The following table holds calculated values of the maximum zone-centre phonon frequency without LO shift and elastic constant C11 for 16 crystals that contain iron. The calculations were done with EAM in LAMMPS.

| crystal | structure | max. phonon at Γ, no LO shift (cm⁻¹) | C11 (GPa) |
|---|---|---|---|
| Fe2CoNi | Heusler | 278 | 177.75 |
| FeCoNi2 | F-43m | 276 | 133.42 |
| Fe4CoNiPt2 | R3m | 281 | 362.14 |
| FeCo | CsCl type | 289 | 221.90 |
| FeCoNi2 | Heusler | 274 | 132.51 |
| Fe2Ag3Pd3 | P4mm | 216 | 184.47 |
| Zr2FePd3 | R-3m | 306 | 304.87 |
| Fe5Co2Ni3 | P4/mmm | 297 | 254.04 |
| FePd2Pt | F-43m | 200 | 152.42 |
| FeCoNi | P3m1 | 266 | 273.51 |
| FeCo2Pt | P4/mmm | 274 | 213.33 |
| FeAg3 | Fm-3m | 178 | 99.14 |
| Fe2Ni5 | R-3m | 404 | 286.00 |
| Fe2Co3Ag3 | P4mm | 264 | 195.50 |
| FeNi2Pd | I4/mmm | 270 | 179.44 |
| Fe5Co6CuPt2 | P4mm | 294 | 241.49 |

The maximum zone-centre phonon frequency without LO shift ranges from 178 cm⁻¹ for FeAg3 to 404 cm⁻¹ for Fe2Ni5. A tendency can be seen for the elastic constant C11 to be higher where the maximum zone-centre phonon frequency without LO shift is higher. Against this tendency, Fe2CoNi has a higher maximum zone-centre phonon frequency without LO shift than FeCoNi (278 cm⁻¹ against 266 cm⁻¹) and still a lower elastic constant C11 (177.75 GPa against 273.51 GPa). A further exception is found for FeCoNi2 (F-43m) and Fe2Co3Ag3: FeCoNi2 (F-43m) has the higher maximum zone-centre phonon frequency without LO shift (276 cm⁻¹ against 264 cm⁻¹), yet its elastic constant C11 is lower than that of Fe2Co3Ag3 (133.42 GPa against 195.50 GPa). The maximum zone-centre phonon frequency without LO shift is almost equal for Fe2CoNi (278 cm⁻¹) and Fe4CoNiPt2 (281 cm⁻¹), whereas the elastic constant C11 differs clearly, at 177.75 GPa against 362.14 GPa.